Table of crystals of space group I4_1/amd: elastic constant C13, maximum zone-centre phonon frequency without LO shift, mean nearest-neighbour distance and elastic constant C11

With PET-OMAD-S in UPET 0.3.1, the elastic constant C13, maximum zone-centre phonon frequency without LO shift, mean nearest-neighbour distance and elastic constant C11 were calculated for 15 crystals of space group I4_1/amd. The results are listed in the table.

| crystal | C13 (GPa) | max. phonon at Γ, no LO shift (cm⁻¹) | mean nearest-neighbour distance (Å) | C11 (GPa) |
|---|---|---|---|---|
| Sn | 31 | 130 | 3.02 | 67 |
| Sb2Se | 47 | 167 | 2.84 | 69 |
| Al2Mo | 113 | 387 | 2.61 | 143 |
| LuPO4 | 60 | 1015 | 1.67 | 211 |
| LiInO2 | 76 | 555 | 2.17 | 230 |
| YAsO4 | 91 | 851 | 1.82 | 232 |
| ScInN2 | 127 | 512 | 2.23 | 292 |
| ZrO2 | 137 | 604 | 2.06 | 320 |
| ZrTiO4 | 132 | 892 | 1.85 | 328 |
| ZrCO4 | 160 | 980 | 1.52 | 388 |
| MoB | 182 | 659 | 2.08 | 486 |
| CrB | 146 | 831 | 1.95 | 502 |
| WB | 217 | 631 | 2.10 | 503 |
| HfTiC2 | 116 | 633 | 2.19 | 527 |
| TiNbC2 | 111 | 618 | 2.17 | 549 |

Crystals with a higher elastic constant C13 mostly have a higher elastic constant C11 as well. This is a tendency, not a strict rule. Against this tendency, the elastic constant C11 of ZrO2 (320 GPa) is lower than that of TiNbC2 (549 GPa), although ZrO2 has a higher elastic constant C13 (137 GPa against 111 GPa). ZrCO4 and HfTiC2 also go against the tendency. ZrCO4 has the higher elastic constant C13 (160 GPa against 116 GPa). Yet its elastic constant C11 is lower than that of HfTiC2: 388 GPa against 527 GPa.